# Crystals of space group Im-3m that contain tungsten: density and lattice parameter a

The density and lattice parameter a shown below were not measured but calculated, with PBE in VASP, for 12 crystals of space group Im-3m that contain tungsten. We should keep in mind that the mean atomic mass is fixed by the formula and is therefore not a calculated result.

\begin{tabular}{lrrr}
\hline
crystal & density (g/cm³) & mean atomic mass (u) & a (Å) \\
\hline
WTe4 & 7.8 & 139 & 6.675 \\
W6C & 14.3 & 159 & 6.374 \\
W7Si & 17.3 & 164 & 6.323 \\
NaRu3W4 & 14.3 & 133 & 6.273 \\
Zn4W & 6.9 & 89 & 5.979 \\
Ti4W & 5.9 & 75 & 5.942 \\
WGe4 & 7.6 & 95 & 5.930 \\
Zr3W & 8.3 & 114 & 5.677 \\
TaW3O4 & 14.6 & 100 & 5.659 \\
WSi4 & 5.5 & 59 & 5.633 \\
WS3 & 7.5 & 70 & 4.997 \\
WC4 & 6.9 & 46 & 4.820 \\
\hline
\end{tabular}

If we sort the table by lattice parameter a, WTe4 comes out on top with 6.675 Å, and WC4 sits at the bottom with 4.820 Å. There is a clear trend between the lattice parameter a and the mean atomic mass. On the whole, the crystals with a larger lattice parameter a also show a higher mean atomic mass. We should not expect the rule to hold for every pair. For Zn4W and Zr3W, the lattice parameter a values are 5.979 Å and 5.677 Å, so Zn4W has the larger one, but the mean atomic mass values are 89 u and 114 u, and the mean atomic mass of Zn4W is lower. Zr3W and WSi4 are close in lattice parameter a, at 5.677 Å and 5.633 Å, but they differ clearly in mean atomic mass, which is 114 u for Zr3W and 59 u for WSi4.